Using r2SCAN as implemented in the unnamed plane-wave code, we computed the mean nearest-neighbour distance and density of states at the Fermi level of 11 films that contain silicon. The table below summarizes these values.

| crystal | crystal structure | film | mean nearest-neighbour distance (Å) | DOS at the Fermi level (states/eV per atom) |
|---|---|---|---|---|
| HfTi2TaSi4(010) | – | 10 Å, Hf at the surface | 2.48 | 0.715 |
| W3Si3Ge2Sn(110) | – | 14 Å, Sn at the surface | 2.59 | 0.627 |
| Co2NiSi6(100) | I4/mmm | 7.5 Å | 2.29 | 0.544 |
| WSiGe(110) | – | 14 Å, Ge at the surface | 2.56 | 0.537 |
| TiTaSi2(010) | – | 10 Å, Ta at the surface | 2.46 | 0.412 |
| Ni2PtRuSi2Ge2(010) | – | 12 Å, Ru at the surface | 2.33 | 0.396 |
| TiSi2(010) | Immm | 11.9 Å | 2.61 | 0.378 |
| PtW3Si3Ge2(110) | – | 14 Å, Pt at the surface | 2.60 | 0.352 |
| Ti2TaVSi4(010) | – | 10 Å, V at the surface | 2.46 | 0.333 |
| MoSi2(110) | I4/mmm | 11.3 Å | 2.55 | 0.271 |
| Si9Pb(11-20) | R3m | 7.9 Å | 2.36 | 0.255 |

The density of states at the Fermi level ranges from 0.255 states/eV per atom for Si9Pb(11-20) up to 0.715 states/eV per atom for HfTi2TaSi4(010). The mean nearest-neighbour distance does not follow the density of states at the Fermi level in any evident way across this set.